Each of the 8 crystals of space group Pm-3n in the table was calculated with PBE in VASP, and the table gives the resulting elastic constant C11, lattice parameter a, Young's modulus and longitudinal speed of sound.

| crystal | C11 (GPa) | a (Å) | Young's modulus (GPa) | longitudinal speed of sound (km/s) |
|---|---|---|---|---|
| Mo3Si | 467.98 | 4.907 | 332.23 | 6.91 |
| Nb3Pt | 380.68 | 5.183 | 222.64 | 5.31 |
| Ta3Sb | 358.28 | 5.299 | 217.95 | 4.49 |
| Nb3Sb | 315.07 | 5.291 | 215.35 | 5.63 |
| Nb3Si | 320.48 | 5.110 | 214.69 | 6.18 |
| Ta3Au | 392.05 | 5.239 | 187.75 | 4.16 |
| Nb3Au | 345.51 | 5.231 | 179.92 | 4.98 |
| TiMo3 | 395.40 | 5.043 | 178.51 | 5.88 |

Of all the entries, Ta3Sb reaches the largest lattice parameter a and Mo3Si the smallest, with 5.299 Å and 4.907 Å respectively. As a rule, though not without exceptions, the lattice parameter a is smaller for crystals whose longitudinal speed of sound is higher. The comparison of Nb3Sb with Nb3Au runs against the tendency: the longitudinal speed of sound of Nb3Sb is higher (5.63 km/s against 4.98 km/s), whereas its lattice parameter a is larger (5.291 Å against 5.231 Å).